# Point defects in crystals that contain zirconium and their calculated maximum atomic spin moment and gap between filled and empty levels

The following table gives calculated values of maximum atomic spin moment and gap between filled and empty levels for 10 point defects in crystals that contain zirconium. The calculations were carried out in VASP 6.6.1 at the HSEsol level. Before these calculations, the crystal structures had been relaxed with r2SCAN.

```
crystal    crystal structure                               defect  max. spin moment of an atom (μB)  gap between filled and empty levels (eV)
Sr2ZrTiO6               I4/m  Ti-on-Sr antisite, cell of 30 atoms                              0.92                                     0.710
ZrPtSe2S2                  –                       12.5% I, sheet                              0.26                                     0.841
Zr3Ge3N8                  C2           Al-doped, cell of 28 atoms                              0.20                                     0.000
ZrTiO4                  P2/c            Y-doped, cell of 24 atoms                              0.13                                     0.000
Zr2HfTiO8              I-42m            H-doped, cell of 24 atoms                              0.86                                     2.140
Zr3GeO8                I-42m           Ta-doped, cell of 24 atoms                              0.69                                     1.220
ZrSeS                      –  Se vacancy, sheet, cell of 35 atoms                              0.00                                     0.147
ZrTiP2Cl2                  –    Ga-doped, sheet, cell of 36 atoms                              0.16                                     0.711
Zr3HfO8                P-42m                              16.7% Y                              0.07                                     0.000
ZrO2                P4_2/nmc           Nb-doped, cell of 24 atoms                              0.84                                     1.467
```

A general tendency emerges from the data, in that a larger gap between filled and empty levels is usually found in crystals with a larger maximum atomic spin moment. An exception to the trend appears when the Ti-on-Sr antisite in Sr2ZrTiO6 is compared with Ta-doped Zr3GeO8. The maximum atomic spin moment of the Ti-on-Sr antisite in Sr2ZrTiO6, 0.92 μB, is larger than that of Ta-doped Zr3GeO8, 0.69 μB, and still its gap between filled and empty levels is smaller, 0.710 eV against 1.220 eV. In the results for Al-doped Zr3Ge3N8 and the Se vacancy in ZrSeS, the expected ordering is broken once more, as the gap between filled and empty levels of Al-doped Zr3Ge3N8, 0.000 eV, is smaller than the 0.147 eV of the Se vacancy in ZrSeS, even though Al-doped Zr3Ge3N8 has the larger maximum atomic spin moment, with 0.20 μB compared with 0.00 μB.